Films with (010) faces: minimum direct gap and electron affinity

Each row is one of 14 films with (010) faces, with its calculated minimum direct gap and electron affinity. The method was PBEsol, and the program was GPAW.

| crystal | crystal structure | film | minimum direct gap (eV) | electron affinity (eV) |
|---|---|---|---|---|
| Mg2SnO4(010) | Pbam | 14.7 Å | 3.083 | 3.717 |
| Ca2SnO4(010) | Pbam | 14.5 Å | 2.778 | 2.391 |
| HfO2(010) | P2_12_12 | 5.1 Å | 2.174 | 1.796 |
| TaNbO5(010) | Cm | 9.6 Å | 2.125 | 4.121 |
| SiGe(010) | Imm2 | 3.9 Å, H-capped | 1.916 | 3.013 |
| BaCaSn2S4(010) | – | 12 Å, Ca at the surface | 1.775 | 2.664 |
| Ga3InP4(010) | Cm | 7.8 Å | 1.625 | 4.080 |
| Al3InAs4(010) | Cm | 8.2 Å | 1.437 | 4.213 |
| Cd5Te4Se(010) | R3m | 9.1 Å | 1.373 | 3.975 |
| Pb5SeS4(010) | Immm | 5.9 Å | 1.331 | 3.019 |
| PdSeS(010) | P2_1/c | 5.8 Å | 0.754 | 4.683 |
| BiSb3Te6(010) | Cm | 4.3 Å | 0.735 | 4.064 |
| CdHg2Te3(010) | – | 14 Å, Te at the surface | 0.614 | 4.429 |
| In3SbP2(010) | Imm2 | 12.9 Å | 0.482 | 4.135 |

Sort the rows by minimum direct gap, and the electron affinity mostly falls. One exception is TaNbO5(010). Its minimum direct gap is larger than that of Pb5SeS4(010), 2.125 eV against 1.331 eV. Yet its electron affinity is larger, 4.121 eV against 3.019 eV. Here too the tendency fails. The minimum direct gap of Al3InAs4(010) (1.437 eV) is larger than that of BiSb3Te6(010) (0.735 eV), but the electron affinity of Al3InAs4(010) (4.213 eV) is larger than that of BiSb3Te6(010) (4.064 eV). At the top for minimum direct gap stands Mg2SnO4(010), with 3.083 eV. At the bottom stands In3SbP2(010), with 0.482 eV.